Listed are 8 crystals that contain platinum together with their density of states near the Fermi level and Fermi velocity. The numbers come from calculations with WC, run in Quantum ESPRESSO. The geometries used here come from an earlier relaxation with PBEsol, not with the method that produced the tabulated values. No calculation is behind the mean atomic mass. It is fixed by the composition given in the formula.

| crystal | structure | mean atomic mass (u) | DOS within 0.2 eV of the Fermi level (states/eV per atom) | mean Fermi velocity (×10⁵ m/s) |
|---|---|---|---|---|
| InCuPt2 | P4/mmm | 142 | 0.266 | 6.2 |
| Co2PdPt | C2/m | 105 | 1.052 | 3.2 |
| FeCoPt2 | Pmmm | 126 | 1.815 | 2.2 |
| Fe2PdPt | Cmmm | 103 | 0.638 | 4.5 |
| PtIrSi | half-Heusler | 138 | 0.292 | 10.6 |
| Fe2CoPt | Cmmm | 91 | 0.886 | 3.2 |
| CuPt | Pmmn | 129 | 0.812 | 3.7 |
| InPt2Ir | P4/mmm | 174 | 0.718 | 4.8 |

The highest density of states near the Fermi level in the table belongs to FeCoPt2, at 1.815 states/eV per atom. At the other end, InCuPt2 has the lowest density of states near the Fermi level, at 0.266 states/eV per atom. Looking down the table, you will see that a lower density of states near the Fermi level mostly comes with a higher Fermi velocity, although not in every case. A case that breaks the pattern is PtIrSi. Its Fermi velocity of 10.6 ×10⁵ m/s is higher than the 6.2 ×10⁵ m/s of InCuPt2, and yet its density of states near the Fermi level, at 0.292 states/eV per atom, is higher than the 0.266 states/eV per atom of InCuPt2. For the 3 entries that contain cobalt, the density of states near the Fermi level averages 1.251 states/eV per atom. For all other entries the average is 0.545 states/eV per atom.